Calculated distance to the site's neighbours and change in volume per atom for a set of indium-doped crystals

For 12 indium-doped crystals, the distance to the site's neighbours and change in volume per atom given below were computed with tblite 0.8.0 at the GFN1-xTB level.

| crystal | crystal structure | defect | mean distance to neighbours (Å) | change in volume (%) |
|---|---|---|---|---|
| LiCdC12 | P6/mmm | In-doped, cell of 56 atoms | 3.4441 | -3.29 |
| WMoS4 | P-6m2 | In-doped, +3% biaxial strain in the (0001) plane, cell of 24 atoms | 2.5277 | -1.67 |
| Si9Sn5 | R3m | In-doped, cell of 42 atoms | 2.6755 | -0.91 |
| GeSn | R-3m | In-doped, cell of 28 atoms | 2.7167 | -0.89 |
| Si5Sn | I-4m2 | In-doped, cell of 30 atoms | 2.6686 | -0.45 |
| Ga6SbAs5 | P3m1 | In-doped, cell of 36 atoms | 2.6750 | 0.03 |
| SiGe5C2 | P-42m | In-doped, cell of 32 atoms | 2.6113 | 0.55 |
| Al6As5P | P3m1 | In-doped, cell of 36 atoms | 2.6592 | 1.00 |
| GaAlP2 | P-4m2 | In-doped, cell of 32 atoms | 2.6214 | 1.04 |
| Al4GaP5 | R3m | In-doped, cell of 30 atoms | 2.6300 | 1.36 |
| Si5SnC6 | P3m1 | In-doped, cell of 36 atoms | 2.2234 | 1.48 |
| BAs | zinc blende | In-doped, cell of 54 atoms | 2.4013 | 3.23 |

With some exceptions, the crystals with a larger change in volume per atom show a smaller distance to the site's neighbours. A counterexample is given by In-doped Ga6SbAs5 and In-doped WMoS4. With a change in volume per atom of 0.03 %, In-doped Ga6SbAs5 exceeds In-doped WMoS4 (-1.67 %) in this respect, but its distance to the site's neighbours, 2.6750 Å, is larger than the 2.5277 Å found for In-doped WMoS4. The 3 crystals that contain arsenic have a mean change in volume per atom of 1.42 %, compared with -0.31 % for the remaining entries.